Crystals of space group Cccm: band gaps

The table lists the band gaps of 6 crystals of space group Cccm, calculated with LDA in GPAW. Structures: relaxed with r2SCAN before these calculations. Mean atomic mass: from the formula, not computed.

| crystal | mean atomic mass (u) | band gap (eV) |
|---|---|---|
| ScGeBiTe4 | 119.6 | 0.00 |
| CaGa2Te4 | 98.6 | 0.28 |
| SrGa2Te4 | 105.4 | 0.41 |
| BaGa2Te4 | 112.5 | 0.54 |
| Ga2PbTe4 | 122.4 | 0.62 |
| Sc2GeS4 | 41.5 | 0.70 |

Range of the band gap: from 0.00 eV for ScGeBiTe4 to 0.70 eV for Sc2GeS4. In this set, the band gap is no guide to the mean atomic mass. Along CaGa2Te4 0.28 eV, SrGa2Te4 0.41 eV, BaGa2Te4 0.54 eV, one element moves down its group and the band gap grows each time.